### Calculated mean nearest-neighbour distance and formation energy of crystals of space group Cmcm

LDA calculations in Quantum ESPRESSO 7.5 give the mean nearest-neighbour distance and formation energy shown below for 16 crystals of space group Cmcm.

| crystal | mean nearest-neighbour distance (Å) | formation energy (eV/atom) |
|---|---|---|
| VInO4 | 1.7631 | −2.335 |
| WSiGe | 2.6116 | −0.210 |
| Sc2AlN3 | 2.0737 | −1.978 |
| NbSi | 2.4797 | −0.633 |
| BaFe2Se3 | 2.4087 | −0.873 |
| YGa | 2.7671 | −0.712 |
| YSi | 2.6830 | −0.939 |
| TiSi | 2.4363 | −0.861 |
| MgTi2O5 | 1.8734 | −3.376 |
| BaSi6 | 2.4902 | −0.172 |
| LaSi6 | 2.4553 | −0.201 |
| Ti3O5 | 1.8997 | −3.341 |
| TiNi | 2.4829 | −0.430 |
| LiAgS | 2.3694 | −0.667 |
| InBiO4 | 2.0204 | −1.160 |
| BaFe2S3 | 2.2861 | −1.238 |

A larger mean nearest-neighbour distance mostly goes with a higher formation energy. An exception: YGa has the larger mean nearest-neighbour distance (2.7671 Å against 2.4553 Å for LaSi6) but a lower formation energy (−0.712 eV/atom against −0.201 eV/atom).

Crystals that contain oxygen (4 in all) average −2.553 eV/atom in formation energy, against −0.743 eV/atom for the remaining ones. BaSi6 shows the highest formation energy here (−0.172 eV/atom), while MgTi2O5 shows the lowest (−3.376 eV/atom).